Table of change in volume per atom and distance to the site's neighbours for point defects in crystals that contain selenium

What follows are calculated change in volume per atom and distance to the site's neighbours for 6 point defects in crystals that contain selenium. I did the calculations in CP2K at the LDA level.

| crystal | crystal structure | defect | change in volume (%) | mean distance to neighbours (Å) |
|---|---|---|---|---|
| Ti2SeS | Imm2 | 12.5% Te | 1.78 | 2.60 |
| AlAgSeS | R3m | Sb-doped, +3% biaxial strain in the (0001) plane, cell of 28 atoms | 1.30 | 2.68 |
| Sn2TeSeS2 | P3m1 | 12.5% Ga, +1% biaxial strain in the (0001) plane | 2.46 | 2.82 |
| MgSc2Se4 | I4_1/amd | Bi-doped, cell of 28 atoms | 2.52 | 2.74 |
| MoSe2 | P6_3/mmc | Sc-doped, cell of 24 atoms | 1.08 | 2.58 |
| Ga3InSe2S2 | P3m1 | 8.33% Ge | 0.37 | 2.55 |

The change in volume per atom ranges from 0.37 % for Ga3InSe2S2 with 8.33% Ge up to 2.52 % for Bi-doped MgSc2Se4. There is a loose tendency for crystals with a larger distance to the site's neighbours to have a larger change in volume per atom too. Sb-doped AlAgSeS and Ti2SeS with 12.5% Te don't fit the trend. Although Sb-doped AlAgSeS has the larger distance to the site's neighbours (2.68 Å versus 2.60 Å), its change in volume per atom is smaller: 1.30 % against 1.78 %.